This page collects the densities of states near the Fermi level of 8 crystals that contain nitrogen, as calculated with BLYP in VASP. Before these calculations, all structures had been relaxed using PBE. Unlike the other columns, the mean atomic mass comes straight from the formula rather than from the calculations.

```
crystal            mean atomic mass (u)  DOS within 0.2 eV of the Fermi level (states/eV per atom)
Ti2N (I4_1/amd)                      37                                                        0.5
KCuMoN2 (P-4m2)                      45                                                        0.6
ZrMoN2 (P-6m2)                       54                                                        0.5
AlGaSbN (Pmm2)                       58                                                        0.3
ZrAlN2 (P-3m1)                       37                                                        0.3
AlGaAsN (Pmm2)                       46                                                        0.1
AlGaIn3Sb3N2 (Cm)                    83                                                        0.2
ScBN2 (C2/m)                         21                                                        0.1
```

We see no consistent pattern between the mean atomic mass and the density of states near the Fermi level among these entries. The mean density of states near the Fermi level is 0.2 states/eV per atom for the 3 crystals that contain gallium and 0.4 states/eV per atom for all the others.